# A table of effective hole mass and effective electron mass for crystals of four elements

This table lists the effective hole mass and effective electron mass of 10 crystals of four elements. The values were calculated with r2SCAN in VASP. The crystal structures had been relaxed with PBEsol before these calculations. The mean atomic mass follows from the formula alone. No calculation was needed for it.

<table>
<tr><th>crystal</th><th>structure</th><th>mean atomic mass (u)</th><th>hole mass (mₑ)</th><th>electron mass (mₑ)</th></tr>
<tr><td>SiGe2SnO8</td><td>P3m1</td><td>35</td><td>2.696</td><td>0.420</td></tr>
<tr><td>LaIn2BiO6</td><td>R32</td><td>67</td><td>2.076</td><td>0.647</td></tr>
<tr><td>YAlInN3</td><td>P2_1</td><td>45</td><td>1.892</td><td>0.387</td></tr>
<tr><td>Ba3Ta2PbO9</td><td>P-3m1</td><td>75</td><td>0.545</td><td>1.481</td></tr>
<tr><td>ZrHfPb2O6</td><td>P4mm</td><td>78</td><td>0.597</td><td>0.326</td></tr>
<tr><td>YScAl2O6</td><td>P2_1/c</td><td>28</td><td>1.223</td><td>0.543</td></tr>
<tr><td>YAlInN3</td><td>C2/m</td><td>45</td><td>0.620</td><td>0.198</td></tr>
<tr><td>Si2GeSnO8</td><td>C2</td><td>31</td><td>3.447</td><td>0.596</td></tr>
<tr><td>Cs2GeSnBr6</td><td>P4/m</td><td>94</td><td>0.047</td><td>0.102</td></tr>
<tr><td>PdPtSe2S2</td><td>P-1</td><td>87</td><td>0.707</td><td>0.609</td></tr>
</table>

Among these crystals, the effective hole mass is largest for Si2GeSnO8, with 3.447 mₑ. It is smallest for Cs2GeSnBr6, with 0.047 mₑ. The columns for effective hole mass and mean atomic mass show a trend. The mean atomic mass mostly decreases as the effective hole mass increases. The trend does not hold for SiGe2SnO8 and YScAl2O6. SiGe2SnO8 has an effective hole mass of 2.696 mₑ, while YScAl2O6 has 1.223 mₑ. However, SiGe2SnO8 has a mean atomic mass of 35 u, which is higher than the 28 u of YScAl2O6. PdPtSe2S2 and Ba3Ta2PbO9 are another exception. PdPtSe2S2 has the larger effective hole mass, with 0.707 mₑ against 0.545 mₑ. Still, its mean atomic mass of 87 u is higher than the 75 u of Ba3Ta2PbO9. I split the table into two groups. The 3 crystals that contain germanium have a mean effective hole mass of 2.063 mₑ. For the rest, the mean is 1.094 mₑ.